## Density of states near the Fermi level and change in volume per atom for point defects in crystals that contain phosphorus, as calculated

The following table holds 10 point defects in crystals that contain phosphorus. For each of them the density of states near the Fermi level and change in volume per atom were calculated with PBEsol, and the program used was VASP.

```
crystal     crystal structure                      defect  DOS within 0.4 eV of the Fermi level (states/eV per atom)  change in volume (%)
InBP2                     R3m  Ti-doped, cell of 28 atoms                                                      0.247                  −6.6
Ga3SbP2                  P3m1                    16.7% Zn                                                      0.166                  −1.2
Ca3Au3Sb2P                P-6                       25% S                                                      0.186                  −1.1
Ga2In2Sb3P                R3m                     8.33% S                                                      0.115                  −1.1
Y2PCl3                 P4/mmm   S-doped, cell of 24 atoms                                                      0.131                  −0.6
WP2                    Cmc2_1   S-doped, cell of 36 atoms                                                      0.185                   0.0
SrSnP                  P4/nmm                    12.5% Sb                                                      0.266                   0.1
Sn4As3P                 Pm-3m  Se-doped, cell of 32 atoms                                                      0.352                   0.5
CsMn2P2                I4/mmm                      25% As                                                      0.657                   1.9
RuWP2                  Pmn2_1                    12.5% Zr                                                      0.625                   2.0
```

Of all the crystals in the table, CsMn2P2 with 25% As has the highest density of states near the Fermi level, 0.657 states/eV per atom, and Ga2In2Sb3P with 8.33% S the lowest, 0.115 states/eV per atom. Crystals with a larger change in volume per atom mostly have a higher density of states near the Fermi level as well. S-doped Y2PCl3 and Ti-doped InBP2 go against the tendency. Although the change in volume per atom of S-doped Y2PCl3 is larger (−0.6 % versus −6.6 %), its density of states near the Fermi level is lower than that of Ti-doped InBP2 (0.131 states/eV per atom versus 0.247 states/eV per atom). The 3 crystals that contain antimony have a mean density of states near the Fermi level of 0.156 states/eV per atom, the others one of 0.352 states/eV per atom.